We calculated the density of states near the Fermi level and distance to the site's neighbours of 12 point defects in crystals that contain tin. The method was LDA, and the program was CP2K 2026.2.

```
crystal      crystal structure                      defect  DOS within 0.4 eV of the Fermi level (states/eV per atom)  mean distance to neighbours (Å)
TiSnSe4                  P-3m1                      25% Bi                                                      0.433                             3.25
SnSb2Te2Se2               R-3m  Ga-doped, cell of 28 atoms                                                      0.402                             2.77
ZrSnSe2S2                    –               25% Al, sheet                                                      0.332                             2.52
MoSnSe4                  P-6m2  Sb-doped, cell of 24 atoms                                                      0.329                             2.75
TiSn3Se8                  C2/m                    6.25% Sb                                                      0.288                             2.75
GeSn                      Imm2                      10% As                                                      0.198                             2.67
Ge3Sn2                      Cm                      25% In                                                      0.171                             2.74
Ge3Sn                     P3m1                     11.1% P                                                      0.163                             2.48
Si5Sn2                     R3m  Sb-doped, cell of 42 atoms                                                      0.151                             2.56
SiGe3Sn2                  P3m1   P-doped, cell of 24 atoms                                                      0.144                             2.50
Si2GeSn                   P3m1  As-doped, cell of 32 atoms                                                      0.133                             2.55
Si2GeSnC2                 P3m1   N-doped, cell of 24 atoms                                                      0.105                             2.16
```

Of all crystals here, TiSnSe4 with 25% Bi has the highest density of states near the Fermi level. Its value is 0.433 states/eV per atom. The lowest density of states near the Fermi level belongs to N-doped Si2GeSnC2, with 0.105 states/eV per atom. The table shows a trend. When the density of states near the Fermi level is higher, the distance to the site's neighbours is mostly larger too. Among the departures from this tendency is ZrSnSe2S2 with 25% Al. Its density of states near the Fermi level of 0.332 states/eV per atom exceeds the 0.171 states/eV per atom of Ge3Sn2 with 25% In, whereas its distance to the site's neighbours (2.52 Å) is smaller than the 2.74 Å found for Ge3Sn2 with 25% In. Of the crystals here, 5 contain selenium. For them the mean density of states near the Fermi level is 0.357 states/eV per atom, against 0.152 states/eV per atom for the others.